For 10 crystals that contain sulfur, band gaps were calculated with PBE using FLEUR MaX-R8.1. The results are given below. Prior to these calculations, all structures were relaxed with PBE+D3(BJ). The column for mean atomic mass is derived from the composition alone.

| crystal | mean atomic mass (u) | band gap (eV) |
|---|---|---|
| TaReTe2S2 (P-6m2) | 114 | 0.0 |
| Zr2TeSeS2 (Pm) | 76 | 0.0 |
| PtMoTe2S2 (P3m1) | 102 | 0.0 |
| VReS4 (P-6m2) | 61 | 0.0 |
| Sb2S3 (R-3m) | 68 | 0.2 |
| TiS3 (P2_1/m) | 36 | 0.2 |
| WMoTe2S2 (P3m1) | 100 | 0.4 |
| Mo2Se3S (P2_1/m) | 77 | 0.7 |
| WS2 (R3m) | 83 | 0.9 |
| Ga2SeS (P-3m1) | 63 | 1.2 |

In this set of crystals, band gap shows no clear dependence on mean atomic mass. A close match in mean atomic mass between Zr2TeSeS2 and Mo2Se3S (76 u, 77 u) is accompanied by a clear difference in band gap (0.0 eV, 0.7 eV). Mean band gap: 0.1 eV for the 4 crystals that contain tellurium, 0.5 eV for the remaining crystals.